# Crystals of space group Pmmm compared by bulk modulus, volume per atom and density

For 11 crystals of space group Pmmm, the table gives the bulk modulus, volume per atom and density that PBEsol calculations in the unnamed code yield. Unlike the other columns, the mean atomic mass comes from the formula alone, not from the calculations.

```
crystal     bulk modulus (GPa)  mean atomic mass (u)  volume per atom (Å³)  density (g/cm³)
MgAl3B8                    186                  16.0                 8.591              3.1
Zr3NbO8                    262                  41.2                10.643              6.4
Hf3VN4                     267                  80.3                10.828             12.3
TiSnO4                     209                  38.4                11.279              5.7
Y3Sc4AlN8                  192                  36.6                12.091              5.0
TiIrSi2                    204                  74.1                13.482              9.1
Ti6NbCu4Mo                 144                  60.9                14.701              6.9
Al5Cu                       94                  33.1                15.203              3.6
AgPtW3Mo3                  282                 142.8                15.370             15.4
Nb3AgPtW3                  242                 141.6                16.340             14.4
Sn3Sb                       57                 119.5                28.060              7.1
```

Of all entries, AgPtW3Mo3 has the highest density, at 15.4 g/cm³, and MgAl3B8 the lowest density, at 3.1 g/cm³. In most cases, a crystal with a higher density also shows a higher mean atomic mass. Hf3VN4 runs against this tendency: its density is higher than that of Sn3Sb (12.3 g/cm³ against 7.1 g/cm³), yet its mean atomic mass is lower (80.3 u against 119.5 u). Density divides the mean atomic mass by the volume per atom. The heavier atoms of Sn3Sb raise the numerator, but its volume per atom of 28.060 Å³, against 10.828 Å³ for Hf3VN4, raises the denominator even more, so Sn3Sb is less dense.